# Calculated net spin moment per atom, formation energy and density of states near the Fermi level for a set of crystals of space group R-3m

Calculations with PBEsol in the unnamed code provided the net spin moment per atom, formation energy and density of states near the Fermi level of the 8 crystals of space group R-3m collected in the following table. Unlike the other quantities, the mean atomic mass is determined by the formula alone and was not calculated.

```
crystal,net moment per atom (μB),formation energy (eV/atom),DOS within 0.2 eV of the Fermi level (states/eV per atom),mean atomic mass (u)
TiMn2B6,0.4,-0.546,0.427,24.73
Zn2Cu3O5,0.0,-0.769,0.586,40.14
AlCoNi2,0.5,-0.116,0.939,50.83
Al2Co3Cu3,0.4,-0.120,0.814,52.68
FeCoNi6,1.0,0.079,1.205,58.37
Mn2GaCo4Sn,1.1,-0.163,0.445,66.76
Co3Ru4,0.3,0.196,1.388,83.01
In2Co3Te2,0.3,0.027,0.947,94.52
```

The net spin moment per atom ranges from 0.0 μB for Zn2Cu3O5 to 1.1 μB for Mn2GaCo4Sn. Within this table, the net spin moment per atom and the density of states near the Fermi level show no clear relation to each other.